Here the elastic constant C11, Young's modulus and elastic constant C44 of 10 crystals of three elements are shown. Each value was calculated in CP2K, with LDA as the method.

```
crystal  structure  C11 (GPa)  Young's modulus (GPa)  C44 (GPa)
HgCdTe2       P3m1         65                  38.72       11.9
ZrSeS         P3m1        135                  68.78       13.5
GaInSb2       P3m1         87                  67.66       21.9
GaAgSe2      I-42d         87                  55.66       26.3
KSbO3          R-3        177                  94.73       26.9
SbAsSe3        R3m        115                  80.32       37.1
ZrGeTe      P4/nmm        176                 142.84       81.4
ZnNi2Ge    Heusler        206                 108.12       84.6
Sc2InN3      P-3m1        424                 326.40      107.4
B3PN2        I-4m2        637                 607.04      307.6
```

As a rule, crystals with a higher Young's modulus are seen to have a higher elastic constant C11 as well, although there are exceptions. An exception to this tendency is formed by SbAsSe3 and ZrSeS. The Young's modulus of SbAsSe3 is higher (80.32 GPa against 68.78 GPa), yet its elastic constant C11 (115 GPa) is lower than that of ZrSeS (135 GPa). The lowest elastic constant C11 in this set, 65 GPa, belongs to HgCdTe2, and the highest elastic constant C11, 637 GPa, belongs to B3PN2.